Films that contain cobalt: work function, mean nearest-neighbour distance and surface energy

This table lists the work function, mean nearest-neighbour distance and surface energy of 17 films that contain cobalt, which I calculated with PBEsol in VASP.

```
crystal,crystal structure,film,work function (eV),mean nearest-neighbour distance (Å),surface energy (J/m²)
NbCoO4(001),C2/m,12.2 Å,5.5,1.841,1.12
LiCoO2(11-20),P6_3mc,7.0 Å,4.5,1.869,2.26
CoNiSi2(010),Pmc2_1,5.8 Å,4.4,2.210,3.31
FeCo2WP2(100),Pmn2_1,3.6 Å,4.8,2.274,2.51
CoNi2Si6(11-20),P-3m1,7.6 Å,4.9,2.298,1.61
CoNiSi4(11-20),R-3m,7.5 Å,5.0,2.299,1.76
Co2SiGe(100),P2_1,13.5 Å,4.6,2.315,1.77
Al4Co3(010),Cm,5.4 Å,4.2,2.334,2.33
FeCo(11-20),WC type,3.6 Å,4.3,2.355,2.70
Al2CoNi(001),P2_1,13.7 Å,4.5,2.369,2.72
ScCoSi(010),Pnma,7.9 Å,4.2,2.370,2.31
TaCo2(10-10),P6_3/mmc,8.1 Å,4.4,2.407,3.11
AlCo2Pt(100),I4/mmm,3.6 Å,4.7,2.409,2.31
Co2Ni(0001),CdI2 type,12.0 Å,5.3,2.425,2.72
NbCoPb(110),half-Heusler,8.5 Å,4.3,2.447,1.97
Al2CoRu(110),P4/mmm,8.2 Å,4.9,2.465,2.48
CoNiPd2(110),Pmm2,6.4 Å,5.2,2.473,1.85
```

In this table I see no clear relation between the mean nearest-neighbour distance and the surface energy.